## Crystals that contain nitrogen: Debye temperature, maximum zone-centre phonon frequency without LO shift and Poisson's ratio

9 crystals that contain nitrogen. Columns: Debye temperature, maximum zone-centre phonon frequency without LO shift and Poisson's ratio. Values calculated with PET-MAD-S 1.6, run in UPET 0.3.1.

```
crystal             elastic Debye temperature (K)  max. phonon at Γ, no LO shift (cm⁻¹)  Poisson's ratio
Sc2AlInN4 (Pmmm)                           774.33                                 666.2            0.205
Hf3Si3N8 (R3)                              481.21                                 912.6            0.276
TaVN2 (Pmm2)                               717.31                                 667.3            0.177
Al4Ga2AsN5 (Cm)                            683.53                                 753.0            0.249
TiNbCN (Cm)                                730.53                                 643.7            0.246
Al2Ga4As3N3 (P3m1)                         428.15                                 752.8            0.276
TaNbN2 (P-3m1)                             591.58                                 667.5            0.215
YSc2In3N6 (P3m1)                           575.39                                 628.9            0.247
MgGeN2 (R3m)                               628.69                                 854.2            0.250
```

Crystals with a higher Poisson's ratio mostly have a lower Debye temperature. Counterexample: Poisson's ratio of Al4Ga2AsN5 is higher than that of TaNbN2 (0.249, 0.215), yet the Debye temperature of Al4Ga2AsN5 is higher (683.53 K, 591.58 K). TiNbCN and YSc2In3N6 match closely in Poisson's ratio (0.246 vs 0.247) while differing in Debye temperature (730.53 K vs 575.39 K).